# Calculated formation energy and volume per atom of crystals that contain caesium

The table lists the formation energy and volume per atom of 10 crystals that contain caesium, calculated with PET-MAD-S 1.6+D3(BJ) in UPET 0.3.1.

| crystal | structure | formation energy (eV/atom) | volume per atom (Å³) |
|---|---|---|---|
| CsK2Sb | Heusler | −0.62 | 38.324 |
| CsNa2CuTe2 | P4mm | −0.58 | 35.541 |
| Cs2GeF6 | Fm-3m | −3.06 | 19.657 |
| Cs2MgCdBr6 | P-6m2 | −1.89 | 32.945 |
| CsPbI3 | cubic perovskite | −1.38 | 50.000 |
| CsCdBr3 | P6_3/mmc | −1.68 | 33.845 |
| CsCdF3 | cubic perovskite | −2.77 | 17.699 |
| CsRbSnCl6 | F-43m | −1.85 | 29.302 |
| CsPbF3 | cubic perovskite | −2.74 | 22.294 |
| Cs3CdPb2F9 | P-3m1 | −2.75 | 20.560 |

Formation energy and volume per atom mostly rise together: a higher formation energy usually means a larger volume per atom. Counterexample: CsNa2CuTe2 and CsPbI3. Formation energy: −0.58 eV/atom and −1.38 eV/atom. Volume per atom: 35.541 Å³ and 50.000 Å³. So CsNa2CuTe2 has the higher formation energy and yet the smaller volume per atom.